### Calculated net spin moments per atom for crystals of space group P4/mmm

The table below gives the net spin moments per atom of 19 crystals of space group P4/mmm, as calculated with rSCAN in VASP 6.6.1. Structural relaxation had been carried out beforehand with PBEsol. The mean atomic mass in the table was not calculated but follows from the formula of each crystal.

| crystal | mean atomic mass (u) | net moment per atom (μB) |
|---|---|---|
| Fe6NiPt | 73.6 | 2.27 |
| Al2CoIr | 76.3 | 0.08 |
| FeNi | 57.3 | 1.72 |
| MnFePd6 | 93.7 | 1.15 |
| Ti3Co | 50.6 | 0.18 |
| Mn6GaSnC2 | 54.2 | 1.63 |
| Mn3Zn5Ag2 | 70.7 | 0.96 |
| Fe3Ni | 56.6 | 2.26 |
| FeNiPdPt | 104.0 | 1.19 |
| Fe3Pt | 90.7 | 2.28 |
| FeCuPt2 | 127.4 | 1.04 |
| Fe5Ni2Pt3 | 98.2 | 1.74 |
| Sr2TiMnO6 | 37.4 | 0.30 |
| NbZn2Ni9 | 62.7 | 0.18 |
| YVAs2 | 72.4 | 0.00 |
| Mn6AlSnC2 | 49.9 | 1.58 |
| Mn6InSnC2 | 58.7 | 1.67 |
| TiTaCo2 | 86.7 | 0.01 |
| CoNi3 | 58.8 | 0.97 |

No clear tendency is found when the net spin moment per atom is compared with the mean atomic mass in this set. A mean net spin moment per atom of 0.16 μB is found for the 3 crystals that contain titanium, compared with 1.29 μB for the rest. These results say nothing about whether each crystal can be made, and some of the crystals exist only on paper.